Calculations with MACE-MPA-0+D3(BJ) in MACE supply the energy above the bulk and layer spacing of 9 sheets that contain sulfur, and these values make up the table below.

```
crystal          form  energy above the bulk (J/m²)  layer spacing (Å)
Au2SO4       2 layers                          0.24              4.874
SiSn3S8      2 layers                          0.34              5.586
Bi4Te3S3     2 layers                          0.36             10.320
HfSeS        5 layers                          0.44              5.896
Hf2Se3S      2 layers                          0.47              5.961
ZnIn2S4      2 layers                          0.50             12.185
W4Se3S5      2 layers                          0.52              6.225
Sb2S2O       2 layers                          0.67             13.440
Cu2Bi2SeSO2  2 layers                          2.29              8.495
```

A higher energy above the bulk is generally accompanied by a larger layer spacing in this table. One exception is Hf2Se3S. Its energy above the bulk of 0.47 J/m² exceeds the 0.36 J/m² of Bi4Te3S3, while its layer spacing, at 5.961 Å, is smaller than that of Bi4Te3S3, at 10.320 Å. A further exception should be recorded. Of Cu2Bi2SeSO2 and ZnIn2S4, it is Cu2Bi2SeSO2 that has the higher energy above the bulk (2.29 J/m², compared with 0.50 J/m² for ZnIn2S4). Nevertheless, its layer spacing is smaller, with 8.495 Å for Cu2Bi2SeSO2 and 12.185 Å for ZnIn2S4.